**Table of formation energy, maximum zone-centre phonon frequency without LO shift, mean nearest-neighbour distance and minimum optical phonon frequency for crystals of space group P3m1**

For 14 crystals of space group P3m1, the formation energy, maximum zone-centre phonon frequency without LO shift, mean nearest-neighbour distance and minimum optical phonon frequency were calculated with PBEsol in the unnamed code. The results are listed in the table below.

| crystal | formation energy (eV/atom) | max. phonon at Γ, no LO shift (cm⁻¹) | mean nearest-neighbour distance (Å) | min. optical phonon at Γ (cm⁻¹) |
|---|---|---|---|---|
| HfWSi | 0.02 | 428.78 | 2.5466 | 110.33 |
| AlCuAg | −0.03 | 297.31 | 2.5931 | 84.37 |
| AlGaBiAs | −0.08 | 341.33 | 2.5538 | 24.93 |
| Al2InP2N | −0.26 | 526.20 | 2.2477 | 55.58 |
| Cd3Te2S | −0.43 | 261.60 | 2.6639 | 25.07 |
| Cd5HgSe6 | −0.50 | 196.07 | 2.6357 | 18.19 |
| AlAgSe2 | −0.53 | 360.42 | 2.5349 | 52.58 |
| Cd2SeS | −0.60 | 261.87 | 2.5509 | 36.92 |
| TiV3Al2C2 | −0.63 | 713.89 | 2.1926 | 107.42 |
| TaMo2CN2 | −0.64 | 704.14 | 2.1713 | 148.31 |
| Zn3HgS4 | −0.65 | 337.63 | 2.3398 | 29.67 |
| Sc2GaN3 | −1.34 | 668.56 | 2.0790 | 111.65 |
| Hf2NbCN2 | −1.45 | 643.79 | 2.2215 | 105.41 |
| SiGe2SnO8 | −1.76 | 1128.75 | 1.6905 | −141.32 |

Of the crystals listed, Cd3Te2S has the largest mean nearest-neighbour distance, 2.6639 Å, and SiGe2SnO8 has the smallest, 1.6905 Å. Crystals with a larger mean nearest-neighbour distance tend to have a lower maximum zone-centre phonon frequency without LO shift. HfWSi and Zn3HgS4 run against this tendency. Although the mean nearest-neighbour distance of HfWSi is larger, 2.5466 Å as against 2.3398 Å, its maximum zone-centre phonon frequency without LO shift (428.78 cm⁻¹) is higher than that of Zn3HgS4 (337.63 cm⁻¹). The tendency is also broken by TiV3Al2C2 and Sc2GaN3. Although the mean nearest-neighbour distance of TiV3Al2C2 is larger, at 2.1926 Å against 2.0790 Å, its maximum zone-centre phonon frequency without LO shift of 713.89 cm⁻¹ is higher than the 668.56 cm⁻¹ of Sc2GaN3.

In the table, a negative frequency denotes an imaginary frequency. An imaginary frequency shows that the structure is not stable in this form.